# Results for crystals that contain sulfur: band gap, longitudinal speed of sound and Poisson's ratio

Each of the 11 crystals that contain sulfur in the table was calculated with r2SCAN in VASP, and the table gives the resulting band gap, longitudinal speed of sound and Poisson's ratio.

| crystal | band gap (eV) | longitudinal speed of sound (km/s) | Poisson's ratio |
|---|---|---|---|
| PtS (rock salt) | 0.00 | 4.298 | 0.39 |
| GaAgHg2Se3S (Cm) | 0.17 | 3.322 | 0.36 |
| BaS2 (C2/c) | 2.01 | 3.913 | 0.33 |
| Ba2AlOsS6 (Fm-3m) | 0.00 | 4.997 | 0.31 |
| Ga2Cu2TeS3 (C2) | 0.98 | 4.963 | 0.30 |
| Au2S (Pn-3m) | 2.44 | 2.955 | 0.48 |
| PdS (wurtzite) | 0.00 | 4.031 | 0.46 |
| Pb4Te2SeS (Pmmm) | 0.36 | 3.273 | 0.25 |
| TiS2 (Fd-3m) | 0.00 | 5.606 | 0.24 |
| LaS (rock salt) | 0.00 | 5.015 | 0.28 |
| Ag2HgSiTe3S (Cm) | 0.63 | 2.811 | 0.33 |

There is a general tendency for a larger band gap to go with a lower longitudinal speed of sound. The tendency does not hold for Ga2Cu2TeS3 and GaAgHg2Se3S. Although the band gap of Ga2Cu2TeS3 is larger (0.98 eV compared with 0.17 eV), its longitudinal speed of sound of 4.963 km/s is higher than the 3.322 km/s of GaAgHg2Se3S. The same kind of deviation appears for BaS2 and Pb4Te2SeS. With 2.01 eV, BaS2 has the larger band gap of the two (against 0.36 eV for Pb4Te2SeS), and yet its longitudinal speed of sound of 3.913 km/s is higher than the value of 3.273 km/s for Pb4Te2SeS.

Calculations of this kind do not show whether all of these crystals can be made, and some of them exist only on paper.